Listed below are 9 point defects in crystals that contain oxygen. Their distance to the site's neighbours and change in volume per atom were calculated in UPET 0.3.1 with PET-OMat-S.

```json
[
  {"crystal": "TiO2", "crystal structure": "Pbcn", "defect": "25% Nb", "mean distance to neighbours (Å)": 2.0333, "change in volume (%)": 4.1},
  {"crystal": "SiGeO4", "crystal structure": "C222_1", "defect": "V-doped, cell of 24 atoms", "mean distance to neighbours (Å)": 1.8111, "change in volume (%)": 4.0},
  {"crystal": "Ba2LaNbO6", "crystal structure": "C2/m", "defect": "16.7% F", "mean distance to neighbours (Å)": 2.3751, "change in volume (%)": 2.7},
  {"crystal": "Ge2N2O", "crystal structure": "Cmc2_1", "defect": "16.7% H", "mean distance to neighbours (Å)": 1.7494, "change in volume (%)": 1.4},
  {"crystal": "La3YO6", "crystal structure": "P3m1", "defect": "16.7% F", "mean distance to neighbours (Å)": 2.4454, "change in volume (%)": 0.7},
  {"crystal": "ScTaO4", "crystal structure": "Pc", "defect": "12.5% N", "mean distance to neighbours (Å)": 2.2197, "change in volume (%)": 0.4},
  {"crystal": "Zn3CdO4", "crystal structure": "P3m1", "defect": "Ga-doped, cell of 32 atoms", "mean distance to neighbours (Å)": 1.9200, "change in volume (%)": 0.3},
  {"crystal": "NbGaO4", "crystal structure": "P2/c", "defect": "Ta-doped, cell of 48 atoms", "mean distance to neighbours (Å)": 2.0138, "change in volume (%)": -0.1},
  {"crystal": "HfO2", "crystal structure": "P4_2/nmc", "defect": "12.5% Fe", "mean distance to neighbours (Å)": 1.9675, "change in volume (%)": -1.0}
]
```

Distance to the site's neighbours ranges from 1.7494 Å for Ge2N2O with 16.7% H to 2.4454 Å for La3YO6 with 16.7% F. Between change in volume per atom and distance to the site's neighbours there is no clear trend in these data.